Computed band gaps for crystals with the rock-salt structure

For 10 crystals with the rock-salt structure, the table gives the band gaps as calculated with r2SCAN in VASP 6.6.1. The geometries come from an earlier relaxation with PBE. The column of mean atomic mass is derived from the formula rather than calculated.

| crystal | mean atomic mass (u) | band gap (eV) |
|---|---|---|
| TbP | 95.0 | 0.000 |
| TmN | 91.5 | 0.000 |
| InSi | 71.5 | 0.000 |
| LaN | 76.5 | 0.241 |
| ScN | 29.5 | 0.347 |
| YN | 51.5 | 0.596 |
| CdS | 72.2 | 0.734 |
| CaO | 28.0 | 4.191 |
| NaCl | 29.2 | 5.833 |
| KF | 29.0 | 6.627 |

Crystals with a higher mean atomic mass tend to have a smaller band gap. An exception is LaN: its mean atomic mass is higher than that of InSi (76.5 u against 71.5 u), yet its band gap is larger (0.241 eV against 0.000 eV). In the series ScN 0.347 eV, YN 0.596 eV, LaN 0.241 eV, one element descends its group while the band gap changes direction along the way. Although the mean atomic mass of ScN (29.5 u) is close to that of NaCl (29.2 u), their band gap differs clearly: 0.347 eV against 5.833 eV. The 4 crystals that contain nitrogen have a mean band gap of 0.296 eV, the others one of 2.897 eV.